In the table below, 11 films with (11-20) faces are listed together with their surface energy and work function, which were calculated with r2SCAN using VASP.

| crystal | crystal structure | film | surface energy (J/m²) | work function (eV) |
|---|---|---|---|---|
| PdTeSe(11-20) | P3m1 | 5.9 Å | 0.64 | 5.13 |
| NbVC(11-20) | P3m1 | 4.5 Å | 3.22 | 3.48 |
| SrGe2(11-20) | CdI2 type | 10.3 Å | 0.64 | 3.58 |
| NiBi(11-20) | NiAs type | 6.2 Å | 0.91 | 4.41 |
| Hf4BiAsP2(11-20) | P-6m2 | 5.6 Å | 1.59 | 4.07 |
| Al2GaN3(11-20) | P-3m1 | 4.4 Å | 3.28 | 4.55 |
| InNiAg(11-20) | P3m1 | 8.9 Å | 0.91 | 4.44 |
| Ca2N(11-20) | R-3m | 5.3 Å | 0.99 | 2.36 |
| CoPtO2(11-20) | R-3m | 8.4 Å | 1.74 | 4.70 |
| ZrTa2C3(11-20) | P-3m1 | 9.6 Å | 3.43 | 3.61 |
| ZrNbC2(11-20) | R-3m | 4.8 Å | 3.45 | 3.66 |

For SrGe2(11-20) and ZrTa2C3(11-20), the work function is almost equal (3.58 eV and 3.61 eV), while the surface energy is clearly not (0.64 J/m² and 3.43 J/m²). No clear relation between the work function and the surface energy is seen in this table.